**Crystals of space group P3m1: minimum optical phonon frequency, density, elastic constant C13 and elastic constant C12**

For each of 11 crystals of space group P3m1, the table gives minimum optical phonon frequency, density, elastic constant C13 and elastic constant C12. These are PET-MAD-S 1.6 results obtained with UPET.

| crystal | min. optical phonon at Γ (cm⁻¹) | density (g/cm³) | C13 (GPa) | C12 (GPa) |
|---|---|---|---|---|
| Zn3HgTe2S2 | 18.5 | 5.8 | 33 | 40.1 |
| Ge2SnTe2Se | 45.7 | 5.9 | 20 | 16.2 |
| In6AsP5 | 31.6 | 4.9 | 37 | 44.2 |
| Na3Li3Bi2 | 34.8 | 4.1 | 1 | 16.2 |
| GaIn5SbN5 | 17.8 | 6.6 | 28 | 75.6 |
| K2Ge2SbP | 43.4 | 3.6 | 19 | 22.8 |
| AlGa4InSb6 | 26.0 | 5.3 | 22 | 31.3 |
| SnPb5TeSe5 | 17.1 | 7.7 | 37 | 25.8 |
| Zn2AsI | 47.2 | 5.0 | 7 | 30.6 |
| Ta3WC2 | 52.4 | 15.5 | 178 | 158.0 |
| AlCuAgIr | 62.0 | 11.2 | 88 | 94.2 |

Crystals with a higher elastic constant C13 mostly have a higher density as well. In6AsP5 and Ge2SnTe2Se depart from this. The elastic constant C13 of In6AsP5 is higher (37 GPa against 20 GPa), but its density is lower (4.9 g/cm³ against 5.9 g/cm³). The highest density belongs to Ta3WC2, at 15.5 g/cm³. The lowest belongs to K2Ge2SbP, at 3.6 g/cm³.